**Summary of net spin moment per atom, degree of spin polarisation near the Fermi level and density of states near the Fermi level for crystals that contain cobalt**

The table below lists the net spin moment per atom, degree of spin polarisation near the Fermi level and density of states near the Fermi level of 9 crystals that contain cobalt, calculated at the WC level with SIESTA 5.4.2. All structures were first relaxed at the PBEsol level. Mean atomic mass is included for reference. It is set by the formula and is not a calculated quantity.

```
crystal    structure  net moment per atom (μB)  degree of spin polarisation (%)  mean atomic mass (u)  DOS within 0.2 eV of the Fermi level (states/eV per atom)
CoHgPb2O4     P4/mmm                      0.23                            49.09                  92.2                                                        0.5
Fe2CoNiB2         Cm                      0.89                            43.54                  41.8                                                        0.9
CoNi4           C2/m                      0.84                            75.42                  58.7                                                        1.3
ScMnCo          Imma                      0.42                             4.67                  52.9                                                        0.9
CoNi2Cu         Pmm2                      0.70                            69.75                  60.0                                                        1.1
Co2Ag         P4/mmm                      1.23                            81.39                  75.2                                                        1.8
Fe2CoPd2        I4mm                      1.57                            56.26                  76.7                                                        0.7
YCo5          P6/mmm                      1.16                            76.61                  63.9                                                        1.5
AlCo2Cu2        Imm2                      0.52                            40.34                  54.4                                                        0.7
```

The data suggest that the density of states near the Fermi level is generally higher for crystals with a higher degree of spin polarisation near the Fermi level. Compare CoHgPb2O4 with ScMnCo: degree of spin polarisation near the Fermi level 49.09 % against 4.67 %, density of states near the Fermi level 0.5 states/eV per atom against 0.9 states/eV per atom. Here the higher degree of spin polarisation near the Fermi level comes with a lower density of states near the Fermi level, contrary to the tendency. Co2Ag shows the highest degree of spin polarisation near the Fermi level in the table, at 81.39 %, whilst ScMnCo shows the lowest, at 4.67 %.